### Density and mean nearest-neighbour distance across crystals of space group P3m1

We calculate the density and mean nearest-neighbour distance of 11 crystals of space group P3m1 with MACE-MPA-0, running MACE 0.3.16, and collect the results in this table. We derive the mean atomic mass from the chemical formula, not from the calculations.

| crystal | density (g/cm³) | mean nearest-neighbour distance (Å) | mean atomic mass (u) |
|---|---|---|---|
| YGa7P8 | 3.88 | 2.41 | 52 |
| Sc2Al3InN6 | 4.02 | 1.98 | 31 |
| Si3SnC4 | 4.37 | 1.92 | 31 |
| Si3Ge13 | 4.67 | 2.45 | 64 |
| AlGa5Sb6 | 5.13 | 2.68 | 92 |
| AlCu | 5.44 | 2.56 | 45 |
| ZrHfGeO6 | 7.67 | 2.11 | 49 |
| CoCu | 8.90 | 2.48 | 61 |
| Cu3Au3Sn5Bi | 9.94 | 2.72 | 132 |
| Co8RhIr | 10.70 | 2.50 | 77 |
| TaCoMo | 12.54 | 2.66 | 112 |

Crystals with a higher mean atomic mass mostly have a larger mean nearest-neighbour distance as well. The tendency does not hold for Si3Ge13 and AlCu. Although Si3Ge13 has a higher mean atomic mass (64 u, against 45 u for AlCu), its mean nearest-neighbour distance of 2.45 Å is smaller than the 2.56 Å of AlCu. Si3SnC4 shows the smallest mean nearest-neighbour distance (1.92 Å), while Cu3Au3Sn5Bi shows the largest (2.72 Å).